## Table: maximum shift of a host atom and outward shift of the neighbours of phosphorus vacancies

For 7 phosphorus vacancies, the maximum shift of a host atom and outward shift of the neighbours were calculated with PET-OMat-S using UPET 0.3.1, and the results are collected in the table below.

\begin{tabular}{lrrrr}
\hline
crystal & crystal structure & defect & max. shift of a host atom (Å) & mean outward shift of neighbours (Å) \\
\hline
Au2PbP2 & Cmcm & P vacancy, cell of 29 atoms & 1.82 & 0.04 \\
WP2 & C2/m & P vacancy (6-fold site), cell of 35 atoms & 0.11 & -0.01 \\
Al5SbAs2P2 & Imm2 & P vacancy (site 2 of 2), cell of 29 atoms & 0.14 & -0.10 \\
Al5As4P & R3m & P vacancy, cell of 39 atoms & 0.42 & -0.11 \\
Al3GaP4 & Cm & P vacancy (site 2 of 4), cell of 31 atoms & 0.15 & -0.11 \\
GaAlP2 & R3m & P vacancy (next to 1 Al and 3 Ga), cell of 27 atoms & 0.14 & -0.13 \\
In5AsP4 & R3m & P vacancy (site 4 of 4), cell of 29 atoms & 0.23 & -0.15 \\
\hline
\end{tabular}

For this set of crystals, the maximum shift of a host atom neither rises nor falls consistently with the outward shift of the neighbours. Of the crystals in the table, the P vacancy in Au2PbP2 has the largest maximum shift of a host atom (1.82 Å) and the P vacancy in WP2 the smallest maximum shift of a host atom (0.11 Å).